The following table holds 11 crystals that contain gallium. For each of them the band gap, maximum zone-centre phonon frequency without LO shift, minimum optical phonon frequency and mean nearest-neighbour distance were calculated with PBE+D3(BJ), and the program used was VASP.

```
crystal    structure  band gap (eV)  max. phonon at Γ, no LO shift (cm⁻¹)  min. optical phonon at Γ (cm⁻¹)  mean nearest-neighbour distance (Å)
Ga3P3H2          R3m          1.432                               2363.33                            58.33                                 1.89
GaInN2         P-4m2          0.273                                605.63                           143.44                                 2.02
NbGaS4          P2/m          0.000                                351.78                          −250.77                                 2.41
Ga2SeS        P2_1/m          0.936                                334.14                            55.99                                 2.42
GaAlSb2        P-4m2          0.450                                328.85                            54.77                                 2.66
GaTlS2          P3m1          0.254                                303.25                            20.61                                 2.48
GaAgSeS         Amm2          0.000                                291.96                            49.82                                 2.47
GaTe           P-6m2          0.201                                282.03                            20.25                                 2.56
ScGaTeSe2        R3m          0.000                                267.63                           −44.87                                 2.67
GaInAs2        P-4m2          0.000                                239.45                            54.93                                 2.52
GaCuI4          C2/m          0.000                                174.46                            34.17                                 2.80
```

As a rule of thumb, a higher maximum zone-centre phonon frequency without LO shift goes with a larger band gap in this table, with some exceptions. NbGaS4 and GaTlS2 go against this. Although NbGaS4 has the higher maximum zone-centre phonon frequency without LO shift of the two (351.78 cm⁻¹ and 303.25 cm⁻¹), its band gap of 0.000 eV is smaller than the 0.254 eV of GaTlS2.

The table lists the phonon frequencies of the structure. Any frequency shown with a minus sign is in fact imaginary, and its presence means that this form of the structure is not stable.